## Summary of elastic constant C11 and transverse speed of sound for crystals that contain yttrium

All values in the table are calculated. They cover the elastic constant C11 and transverse speed of sound of 13 crystals that contain yttrium and come from PET-OMat-S runs in UPET 0.3.1.

| crystal | C11 (GPa) | transverse speed of sound (km/s) |
|---|---|---|
| GdYPt2Pb2 (R3m) | 97.73 | 1.1 |
| Na3SrYSe4 (P-43m) | 43.05 | 1.7 |
| YGa2Pt2 (I4/mmm) | 136.96 | 1.9 |
| Y2CdSe4 (spinel) | 68.35 | 1.9 |
| YRhAs (I4_1md) | 123.60 | 1.9 |
| YPdBi (half-Heusler) | 118.02 | 2.1 |
| YPt2 (cubic Laves) | 223.46 | 2.2 |
| YSc3In4N8 (P3m1) | 196.49 | 2.8 |
| GdYP2 (R-3m) | 143.72 | 3.0 |
| YNi2P2C (I4/mmm) | 219.93 | 3.1 |
| LiYGe (P6_3mc) | 134.55 | 3.4 |
| YN (rock salt) | 304.83 | 4.5 |
| Y2Sc3N5 (R-3m) | 346.69 | 5.1 |

At the top end, Y2Sc3N5 reaches an elastic constant C11 of 346.69 GPa, and at the bottom end Na3SrYSe4 has 43.05 GPa. In most cases a crystal with a higher transverse speed of sound also has a higher elastic constant C11. The tendency does not hold for LiYGe against YPt2: the transverse speed of sound is higher for LiYGe (3.4 km/s against 2.2 km/s), whereas its elastic constant C11 is lower (134.55 GPa against 223.46 GPa). Splitting the table, the 3 crystals that contain nitrogen give a mean elastic constant C11 of 282.67 GPa, the remainder 130.94 GPa.